The following data cover 8 crystals that contain chromium. Their maximum zone-centre phonon frequency without LO shift and degree of spin polarisation near the Fermi level were calculated with PBEsol, using VASP. The column of mean atomic mass follows directly from each formula rather than from the calculations.

```
crystal           max. phonon at Γ, no LO shift (cm⁻¹)  mean atomic mass (u)  degree of spin polarisation (%)
CrPb2 (P6_422)                                     107                   155                             3.47
CrSn2 (P6_422)                                     190                    96                            11.59
CrP2 (P6/mmm)                                      261                    38                            42.37
Li2CrSe2 (P-4m2)                                   396                    45                           100.00
CsCr2P2 (I4/mmm)                                   404                    60                            24.38
TiCr3N4 (Pm-3m)                                    545                    32                            51.49
HfCr3N4 (Pm-3m)                                    628                    49                            45.49
TiCrCN (R3m)                                       695                    31                            42.76
```

The degree of spin polarisation near the Fermi level ranges from 3.47 % for CrPb2 to 100.00 % for Li2CrSe2. There is a general tendency for a higher mean atomic mass to be accompanied by a lower degree of spin polarisation near the Fermi level. Li2CrSe2 is an exception: its mean atomic mass is higher than that of TiCrCN (45 u against 31 u), yet its degree of spin polarisation near the Fermi level is higher (100.00 % against 42.76 %).